Density, mean nearest-neighbour distance and minimum direct gap of crystals of three elements

We calculated the density, mean nearest-neighbour distance and minimum direct gap of 16 crystals of three elements with PBEsol. The calculations used VASP 6.6.1. The table gives the results. The mean atomic mass comes from the chemical formula, not from the calculations.

\begin{tabular}{lrrrrr}
\hline
crystal & structure & density (g/cm³) & mean nearest-neighbour distance (Å) & minimum direct gap (eV) & mean atomic mass (u) \\
\hline
Ba2GeTe3 & P-3m1 & 5.59 & 3.28 & 0.566 & 122 \\
NaNO3 & R3m & 2.33 & 1.51 & 2.548 & 17 \\
Be7HgTe8 & Pm & 5.67 & 2.45 & 1.184 & 80 \\
AgNbO3 & P4mm & 6.67 & 2.06 & 1.626 & 50 \\
AlBiO3 & I4/mcm & 8.83 & 2.01 & 1.668 & 57 \\
Na2BrCl & Amm2 & 2.60 & 2.84 & 3.600 & 40 \\
Y5InN6 & P2/m & 6.34 & 2.39 & 0.557 & 54 \\
CsSbO2 & C2/c & 5.08 & 2.23 & 2.375 & 72 \\
Al2GaN3 & P-3m1 & 5.30 & 2.04 & 3.958 & 28 \\
In8AsP7 & Cm & 4.85 & 2.40 & 0.477 & 76 \\
NbVO5 & Pnma & 3.23 & 1.76 & 1.959 & 32 \\
Ta3SbO10 & Pmm2 & 7.08 & 1.93 & 1.891 & 59 \\
Li8HfO6 & R-3 & 4.18 & 1.93 & 5.671 & 22 \\
CsInCl2 & Cmcm & 3.88 & 3.10 & 1.433 & 80 \\
Al3In5N8 & P3m1 & 5.87 & 2.00 & 0.498 & 48 \\
GaCuTe2 & I-42d & 6.02 & 2.57 & 0.347 & 97 \\
\hline
\end{tabular}

Crystals with a higher mean atomic mass tend to have a larger mean nearest-neighbour distance. Compare CsSbO2 with Na2BrCl. The mean atomic mass of CsSbO2 is higher, at 72 u against 40 u. But its mean nearest-neighbour distance is smaller, at 2.23 Å against 2.84 Å.

Ta3SbO10 and Al2GaN3 also break the trend. Ta3SbO10 has the higher mean atomic mass (59 u vs. 28 u), yet its mean nearest-neighbour distance is smaller than that of Al2GaN3 (1.93 Å vs. 2.04 Å). Ba2GeTe3 has the largest mean nearest-neighbour distance, 3.28 Å. NaNO3 has the smallest mean nearest-neighbour distance, 1.51 Å.